For 9 crystals that contain germanium, I calculated the mean nearest-neighbour distance, formation energy and density of states near the Fermi level with r2SCAN, using GPAW. The values are collected below.

```
crystal	mean nearest-neighbour distance (Å)	formation energy (eV/atom)	DOS within 0.2 eV of the Fermi level (states/eV per atom)
ZrSiGe (F222)	2.69	-0.5256	0.3
NbWSi3Ge (Cm)	2.64	-0.2926	0.2
TiNbGe2 (Cmmm)	2.61	-0.3681	0.5
Mo2Si3Ge (Amm2)	2.60	-0.3569	0.1
VPdGe (P4/nmm)	2.58	-0.2805	0.9
Hf3Cu4Ge2 (P-62m)	2.52	-0.4699	0.3
HfNiGe2 (Pmn2_1)	2.47	-0.3511	0.4
Ge4SnC (I-4m2)	2.32	0.5076	0.2
NbGeSnC (Pmm2)	2.25	0.4884	0.5
```

There is a general tendency for the mean nearest-neighbour distance to be smaller in crystals whose formation energy is higher, with some departures. One departure from the trend: NbWSi3Ge has a higher formation energy than Hf3Cu4Ge2 (−0.2926 eV/atom versus −0.4699 eV/atom), while its mean nearest-neighbour distance is larger (2.64 Å versus 2.52 Å). A comparison of VPdGe with HfNiGe2 also runs against the trend. With −0.2805 eV/atom against −0.3511 eV/atom, VPdGe has the higher formation energy, but its mean nearest-neighbour distance of 2.58 Å is larger than that of HfNiGe2, which is 2.47 Å. At the upper end of the formation energy values is Ge4SnC with 0.5076 eV/atom. At the lower end is ZrSiGe with −0.5256 eV/atom.